### Formation energy and mean nearest-neighbour distance of crystals of space group Amm2

Using VASP with PBEsol, we calculated the formation energy and mean nearest-neighbour distance for 16 crystals of space group Amm2. The table shows what came out. The column with the mean atomic mass needs no calculation, since the formula fixes it.

\begin{tabular}{lrrr}
\hline
crystal & mean atomic mass (u) & formation energy (eV/atom) & mean nearest-neighbour distance (Å) \\
\hline
ScTaPb2 & 160 & 0.156 & 2.9416 \\
AlGa3BiAs3 & 84 & -0.196 & 2.4884 \\
Ga3InAs3P & 72 & -0.260 & 2.4530 \\
Cd3PbTe4 & 132 & -0.270 & 2.8520 \\
Al4SbP3 & 40 & -0.394 & 2.4068 \\
La2AuSi3Ge3 & 86 & -0.452 & 2.5794 \\
Sr3Ca3Hg4 & 119 & -0.494 & 3.2604 \\
Pb10TeSe5S4 & 136 & -0.520 & 2.9675 \\
Ni2Pd2PtRuSi3 & 79 & -0.644 & 2.3411 \\
Ni2Pd4Si3 & 70 & -0.712 & 2.3633 \\
Ti2Ta2NbVC6 & 56 & -0.728 & 2.1298 \\
La3GaIn2Pt3 & 145 & -0.993 & 2.8566 \\
Zr2HfTiSe8 & 87 & -1.140 & 2.5495 \\
ZrTiSeS3 & 52 & -1.269 & 2.4468 \\
TaBiSb2O10 & 57 & -1.435 & 1.9180 \\
Sr2ZrSnO6 & 48 & -2.845 & 2.1886 \\
\hline
\end{tabular}

Of the crystals in the table, Sr3Ca3Hg4 has the largest mean nearest-neighbour distance, at 3.2604 Å, and TaBiSb2O10 has the smallest mean nearest-neighbour distance, at 1.9180 Å. On the whole, the mean nearest-neighbour distance goes up with the mean atomic mass: where the mean atomic mass is higher, the mean nearest-neighbour distance tends to be larger too. TaBiSb2O10 and Al4SbP3 go against this. Although TaBiSb2O10 has the higher mean atomic mass of the two, 57 u against 40 u, its mean nearest-neighbour distance is smaller, 1.9180 Å against 2.4068 Å.